Crystals of three elements: formation energy, shear modulus and Debye temperature

Below are 10 crystals of three elements. Their formation energy, shear modulus and Debye temperature come from calculations with PET-OMat-S+D3(BJ) in UPET 0.3.1.

| crystal | formation energy (eV/atom) | shear modulus (GPa) | elastic Debye temperature (K) |
|---|---|---|---|
| BiSb7Te12 (R3m) | −0.14 | 15.5 | 158.6 |
| Cd6SeS5 (P-62m) | −0.56 | 15.6 | 196.5 |
| Cd2AsI (P3m1) | −0.27 | 8.7 | 133.3 |
| Al2AsP (Pmn2_1) | −0.49 | 42.5 | 442.3 |
| Hg3Te2Se (P3m1) | −0.10 | 12.4 | 131.6 |
| Hg6TeS5 (C2) | −0.17 | 12.8 | 145.2 |
| Y2InN3 (Immm) | −1.25 | 94.3 | 517.2 |
| TiSnS4 (Imma) | −0.91 | 28.4 | 323.8 |
| Cd4Te3S (Pmm2) | −0.42 | 13.2 | 161.7 |
| In3BN4 (Cmc2_1) | −0.07 | 71.2 | 462.0 |

There is a trend in the table. Crystals with a higher Debye temperature tend to have a higher shear modulus. An exception is Cd2AsI. Its Debye temperature is higher than that of Hg3Te2Se, at 133.3 K against 131.6 K. Its shear modulus is lower, though, at 8.7 GPa against 12.4 GPa. The 4 crystals that contain tellurium have a mean Debye temperature of 149.3 K. For the rest, the mean is 345.9 K. In the table, the Debye temperature ranges from 131.6 K for Hg3Te2Se to 517.2 K for Y2InN3. So Y2InN3 has the highest Debye temperature and Hg3Te2Se the lowest Debye temperature.